### The net spin moment per atom and degree of spin polarisation near the Fermi level of selected crystals of space group P-4m2, as calculated

What follows is a table of net spin moment per atom and degree of spin polarisation near the Fermi level for 8 crystals of space group P-4m2, computed with VASP at the LDA level. Structural relaxation was done in a separate, earlier step with PBEsol, and the values here were computed on the resulting structures.

```
crystal      net moment per atom (μB)  degree of spin polarisation (%)
V3Fe3Co2                          1.0                               11
La3Mn3Al2C2                       0.6                               11
KVCuN2                            0.0                                3
Mn3Fe3Co2                         1.8                               38
Fe3Co2Pt3                         1.5                               25
RbAlCuN2                          0.0                                7
Fe3Co3Pb2C2                       0.1                                8
MnCoCu3Pd3                        0.8                               69
```

- A higher degree of spin polarisation near the Fermi level mostly goes together with a larger net spin moment per atom in this set, with some exceptions.
- One departure from this trend is MnCoCu3Pd3: its degree of spin polarisation near the Fermi level of 69 % is higher than that of Fe3Co2Pt3 (25 %), yet its net spin moment per atom, 0.8 μB, is smaller than the 1.5 μB of Fe3Co2Pt3.
- Splitting the table into the 3 crystals that contain manganese and all others gives mean degrees of spin polarisation near the Fermi level of 39 % and 11 %, respectively.
- Among the crystals listed, the highest degree of spin polarisation near the Fermi level belongs to MnCoCu3Pd3 (69 %) and the lowest degree of spin polarisation near the Fermi level to KVCuN2 (3 %).